The values of elastic constant C13 and Young's modulus in this table are calculated, not measured. They come from PET-OMat-S runs in UPET for 11 crystals of space group I4/mmm.

| crystal | C13 (GPa) | Young's modulus (GPa) |
|---|---|---|
| HgPb4Se5 | 25.09 | 53.4 |
| Ba2HfSe2S2 | 25.10 | 69.1 |
| YScSi | 39.60 | 113.3 |
| TiAgGe | 68.34 | 118.1 |
| Hf2Cr3N5 | 100.24 | 292.7 |
| LuGa2Ni2 | 103.97 | 74.8 |
| Cu8Pt | 131.53 | 138.6 |
| HfTi6N7 | 138.14 | 383.7 |
| Mn2Al | 147.30 | 322.1 |
| Cu3Ir | 163.99 | 142.4 |
| NiW2 | 202.86 | 160.8 |

Sorting by elastic constant C13 roughly sorts by Young's modulus in the same direction. The match is not exact. NiW2 has a higher elastic constant C13 than HfTi6N7, at 202.86 GPa against 138.14 GPa. Yet its Young's modulus is lower, at 160.8 GPa against 383.7 GPa. Likewise, LuGa2Ni2 has a higher elastic constant C13 than TiAgGe, at 103.97 GPa compared with 68.34 GPa. Its Young's modulus of 74.8 GPa is nevertheless lower than the 118.1 GPa of TiAgGe. The Young's modulus is highest for HfTi6N7, with 383.7 GPa. It is lowest for HgPb4Se5, with 53.4 GPa. Averaged over the 3 crystals that contain hafnium, the Young's modulus is 248.5 GPa. Averaged over all others, it is 140.4 GPa.